**Point defects in crystals that contain oxygen: maximum gap near the Fermi level and defect formation energy**

This table lists the maximum gap near the Fermi level and defect formation energy of 20 point defects in crystals that contain oxygen, as calculated with LDA in Quantum ESPRESSO.

```
crystal    crystal structure                                               defect  max. gap near the Fermi level (eV)  defect formation energy (eV)
NaInW2O8                  P2            O vacancy (site 3 of 4), cell of 23 atoms                               1.549                           4.5
Zn2GeSnO6                 R3                  Ge-on-Sn antisite, cell of 40 atoms                               1.981                          -0.3
LiTiPO5                 Pnma                         Li vacancy, cell of 31 atoms                               3.339                           5.6
Li2TaNbO6                 R3                  Li-on-Nb antisite, cell of 40 atoms                               3.329                          13.6
ScInCu2O4              P-3m1                  In-on-Cu antisite, cell of 32 atoms                               0.476                           0.3
Li2MnO3                 C2/m           Li vacancy (site 1 of 3), cell of 35 atoms                               1.340                           4.3
InGaZnO4                 R3m  O vacancy (next to 1 Ga and 3 In), cell of 27 atoms                               0.483                           4.9
MgZnO2                 P-4m2                          O vacancy, cell of 31 atoms                               2.199                           5.3
HfO2                P4_2/mnm                          O vacancy, cell of 23 atoms                               2.614                           7.7
Ga2O3                   R-3c                         Ga vacancy, cell of 39 atoms                               2.920                           9.9
HfSnO4                P2_1/m                         Hf vacancy, cell of 23 atoms                               1.943                          18.0
SiGeO4                    Pc                  Ge-on-Si antisite, cell of 24 atoms                               4.234                           3.7
MgO                 P4_2/mnm                     H interstitial, cell of 33 atoms                               3.320                           2.1
SiO2                P4_12_12                         Si vacancy, cell of 23 atoms                               3.561                           7.2
Ta3NbO10                  Pm           O vacancy (site 3 of 10), cell of 27 atoms                               2.632                           6.4
Al2O3                    R-3                     H interstitial, cell of 41 atoms                               5.879                           4.2
YScSi2O7                  C2                         Si vacancy, cell of 32 atoms                               2.197                          14.0
CsKO            half-Heusler                   K-on-Cs antisite, cell of 48 atoms                               1.726                          -0.1
Ga3PO7                   R3m                    Li interstitial, cell of 34 atoms                               3.629                           0.3
K3TaSb2O9              P-3m1  O vacancy (next to 1 Sb and 1 Ta), cell of 29 atoms                               0.732                           3.8
```

Of all entries, the H interstitial in Al2O3 has the largest maximum gap near the Fermi level, at 5.879 eV, and the In-on-Cu antisite in ScInCu2O4 the smallest, at 0.476 eV. Defect formation energy shows no clear dependence on maximum gap near the Fermi level here.

Maximum gap near the Fermi level averages 0.836 eV among the 3 crystals that contain indium and 2.799 eV among the others. With almost equal maximum gap near the Fermi level (3.329 eV for the Li-on-Nb antisite in Li2TaNbO6, 3.320 eV for the H interstitial in MgO), the two still differ clearly in defect formation energy: 13.6 eV and 2.1 eV.